## Selected point defects in crystals that contain selenium and their calculated distance to the site's neighbours and change in volume per atom

For 15 point defects in crystals that contain selenium, the distance to the site's neighbours and change in volume per atom given here were obtained from calculations with LDA, performed in VASP.

```json
[
  {"crystal": "ZnCdSeS", "crystal structure": "R3m", "defect": "I-doped, cell of 28 atoms", "mean distance to neighbours (Å)": 2.8253, "change in volume (%)": 3.7},
  {"crystal": "PdTeSe", "crystal structure": "P3m1", "defect": "Cl-doped, cell of 27 atoms", "mean distance to neighbours (Å)": 2.5877, "change in volume (%)": 0.4},
  {"crystal": "CuBiSeO", "crystal structure": "P4/nmm", "defect": "H-doped, cell of 32 atoms", "mean distance to neighbours (Å)": 2.3648, "change in volume (%)": 0.3},
  {"crystal": "Mo2TeSe2S", "crystal structure": "P3m1", "defect": "25% As", "mean distance to neighbours (Å)": 2.5397, "change in volume (%)": -1.3},
  {"crystal": "Sn2SeS3", "crystal structure": "P3m1", "defect": "16.7% Br, −1% biaxial strain in the (0001) plane", "mean distance to neighbours (Å)": 2.9000, "change in volume (%)": 2.4},
  {"crystal": "ZnCdSe2", "crystal structure": "R3m", "defect": "In-doped, cell of 28 atoms", "mean distance to neighbours (Å)": 2.6910, "change in volume (%)": 2.9},
  {"crystal": "Sn4SeS7", "crystal structure": "R3m", "defect": "As-doped, cell of 24 atoms", "mean distance to neighbours (Å)": 2.7078, "change in volume (%)": 0.1},
  {"crystal": "CdSe", "crystal structure": "zinc blende", "defect": "P-doped, cell of 32 atoms", "mean distance to neighbours (Å)": 2.4584, "change in volume (%)": -0.9},
  {"crystal": "Cu4SeO", "crystal structure": "P-43m", "defect": "Bi-doped, cell of 24 atoms", "mean distance to neighbours (Å)": 2.5224, "change in volume (%)": -0.5},
  {"crystal": "In2Cu2Se3S", "crystal structure": "C2", "defect": "16.7% Cl", "mean distance to neighbours (Å)": 2.5967, "change in volume (%)": 1.2},
  {"crystal": "WSe2", "crystal structure": "P6_3/mmc", "defect": "C-doped, cell of 24 atoms", "mean distance to neighbours (Å)": 2.0187, "change in volume (%)": -0.7},
  {"crystal": "PdSe2", "crystal structure": "Pa-3", "defect": "12.5% As", "mean distance to neighbours (Å)": 2.4894, "change in volume (%)": -0.5},
  {"crystal": "Cd3HgTe3Se", "crystal structure": "R3m", "defect": "Cl-doped, cell of 32 atoms", "mean distance to neighbours (Å)": 2.8979, "change in volume (%)": 1.5},
  {"crystal": "Zn5TeSe4", "crystal structure": "R3m", "defect": "Bi-doped, cell of 30 atoms", "mean distance to neighbours (Å)": 2.8652, "change in volume (%)": 3.4},
  {"crystal": "Hg4TeSe2S", "crystal structure": "Amm2", "defect": "12.5% Cu", "mean distance to neighbours (Å)": 2.4165, "change in volume (%)": -4.9}
]
```

A larger change in volume per atom is, for the most part, accompanied by a larger distance to the site's neighbours. A counterexample is provided by H-doped CuBiSeO and Mo2TeSe2S with 25% As. With a change in volume per atom of 0.3 %, H-doped CuBiSeO exceeds the -1.3 % of Mo2TeSe2S with 25% As in this respect, yet its distance to the site's neighbours is smaller: 2.3648 Å, as opposed to 2.5397 Å for Mo2TeSe2S with 25% As. The distance to the site's neighbours ranges from 2.0187 Å for C-doped WSe2 to 2.9000 Å for Sn2SeS3 with 16.7% Br.